I ran PBEsol calculations in VASP for 9 crystals that contain selenium. The table gives their Grüneisen parameter and band gap.

```
crystal       structure  Grüneisen parameter at 300 K  band gap (eV)
LaYSe2           P4/mmm                         1.875          0.000
Ba5Se4S            Immm                         1.419          1.850
NaLiSe     half-Heusler                         1.417          2.487
K4TeSe           P4/mmm                         1.321          2.025
Zn3HgSe4          P-43m                         0.741          0.560
HfSe2            P2_1/c                         0.617          0.376
ZnHgTeSe            R3m                         0.611          0.000
ZnAlInSe4           I-4                         0.595          1.446
Cd4Se3S           P-43m                         0.442          0.595
```

The Grüneisen parameter of LaYSe2 is the largest here, 1.875. The Grüneisen parameter of Cd4Se3S is the smallest, 0.442. There is no clear link between Grüneisen parameter and band gap among these crystals. The mean Grüneisen parameter is 0.649 for the 3 crystals that contain zinc. It is 1.182 for all others.